The table below lists the band gap and volume per atom of 9 crystals that contain mercury, calculated with r2SCAN in VASP. Unlike the other columns, the mean atomic mass requires no calculation, as it is fixed by the formula.

<table>
<tr><th>crystal</th><th>structure</th><th>band gap (eV)</th><th>volume per atom (Å³)</th><th>mean atomic mass (u)</th></tr>
<tr><td>Cu2HgPbSeS3</td><td>Cm</td><td>0.00</td><td>23.013</td><td>88.8</td></tr>
<tr><td>KHgBr3</td><td>cubic perovskite</td><td>0.00</td><td>34.398</td><td>95.9</td></tr>
<tr><td>MgCdHgSe3</td><td>P3m1</td><td>0.65</td><td>28.225</td><td>95.7</td></tr>
<tr><td>Zn2Hg2Se3S</td><td>Pm</td><td>0.41</td><td>25.184</td><td>100.1</td></tr>
<tr><td>Zn3Be2HgS6</td><td>P3m1</td><td>1.35</td><td>18.778</td><td>50.6</td></tr>
<tr><td>GaCuHg2Se3S</td><td>Cc</td><td>0.00</td><td>24.515</td><td>100.4</td></tr>
<tr><td>Cu2HgSiS4</td><td>I-42m</td><td>0.70</td><td>19.204</td><td>60.5</td></tr>
<tr><td>ZnHg4Te4Se</td><td>I-4</td><td>0.00</td><td>32.812</td><td>145.7</td></tr>
<tr><td>Sr2HgN2</td><td>I4/mmm</td><td>0.47</td><td>20.385</td><td>80.8</td></tr>
</table>

Crystals with a larger band gap generally have a lower mean atomic mass, although the trend is not without exceptions. Compare Zn2Hg2Se3S with Cu2HgPbSeS3: the former has the larger band gap, at 0.41 eV against 0.00 eV, but its mean atomic mass of 100.1 u is higher than the 88.8 u of Cu2HgPbSeS3. The 5 crystals that contain selenium have a mean band gap of 0.21 eV, compared with 0.63 eV for the rest.